**Outward shift of the neighbours, maximum shift of a host atom and defect formation energy of point defects in crystals that contain aluminium**

This table holds outward shift of the neighbours, maximum shift of a host atom and defect formation energy of 12 point defects in crystals that contain aluminium. Each value is a PET-MAD-S 1.6 result from UPET 0.3.1.

```
crystal	crystal structure	defect	mean outward shift of neighbours (Å)	max. shift of a host atom (Å)	defect formation energy (eV)
AlGaIn2Sb2As2	Pmm2	Al-on-In antisite, cell of 32 atoms	-0.14	0.1	-0.2
Al5Cu4Ir	P4/m	Cu vacancy, cell of 29 atoms	-0.08	0.1	0.1
LaY3Al8	P-4m2	La-on-Y antisite (next to 12 Al and 4 Y), cell of 24 atoms	0.03	0.0	0.2
Al3Cu3AgPt5	P2/m	Ag-on-Cu antisite (next to 2 Ag, 4 Al and 6 Pt), cell of 24 atoms	0.05	0.1	0.6
Al2Cu3Ru3	R-3m	Ru-on-Cu antisite (next to 2 Cu and 6 Ru), cell of 32 atoms	0.03	0.1	0.7
Al10WMo	P312	W-on-Al antisite (site 4 of 5), cell of 36 atoms	0.00	0.0	0.9
Ti5AlSb2	I4/mcm	Ti-on-Al antisite, cell of 32 atoms	-0.01	0.0	1.8
AlInSbAs	P3m1	Sb-on-Al antisite, cell of 36 atoms	0.24	0.3	2.0
Al3CoRhRu	Amm2	Rh vacancy, cell of 23 atoms	-0.03	0.1	2.6
AlGaAsN	P3m1	N vacancy (next to 1 Al and 3 Ga), cell of 31 atoms	0.01	0.2	3.1
Al3NiPt	Cm	Pt vacancy, −0.5% biaxial strain in the (11-20) plane, cell of 29 atoms	-0.04	0.1	3.1
AlMo6Si	Pm-3	Al vacancy, cell of 31 atoms	-0.03	0.0	3.9
```

Here the outward shift of the neighbours varies without a clear connection to the maximum shift of a host atom. The outward shift of the neighbours ranges from -0.14 Å for the Al-on-In antisite in AlGaIn2Sb2As2 to 0.24 Å for the Sb-on-Al antisite in AlInSbAs.

The defects are neutral. Their energies refer to atoms exchanged with the pure elements.